For 6 crystals of two elements, we calculated Fermi velocity and density of states at the Fermi level with vdW-DF2, using SIESTA 5.4.2. The results are given in the following table. These calculations start from structures that had previously been relaxed with PBEsol. Only the mean atomic mass is not a calculated quantity here. It is fixed by the formula.

```
crystal	structure	mean Fermi velocity (×10⁵ m/s)	mean atomic mass (u)	DOS at the Fermi level (states/eV per atom)
TiCo	P4/nmm	2.1	53	1.06
TiNi	P4/nmm	2.2	53	1.06
LuS	NiAs type	4.5	104	0.63
TiCu	P4/nmm	3.8	56	0.62
TiGe	P4/nmm	4.4	60	0.62
TiAg	P4/nmm	4.0	78	0.58
```

The highest Fermi velocity in the table belongs to LuS, at 4.5 ×10⁵ m/s, and the lowest to TiCo, at 2.1 ×10⁵ m/s. There is a general tendency for the Fermi velocity to be higher in crystals whose mean atomic mass is higher. Against this trend, TiAg has a higher mean atomic mass than TiGe (78 u versus 60 u), and still the Fermi velocity of TiAg is lower: 4.0 ×10⁵ m/s against 4.4 ×10⁵ m/s.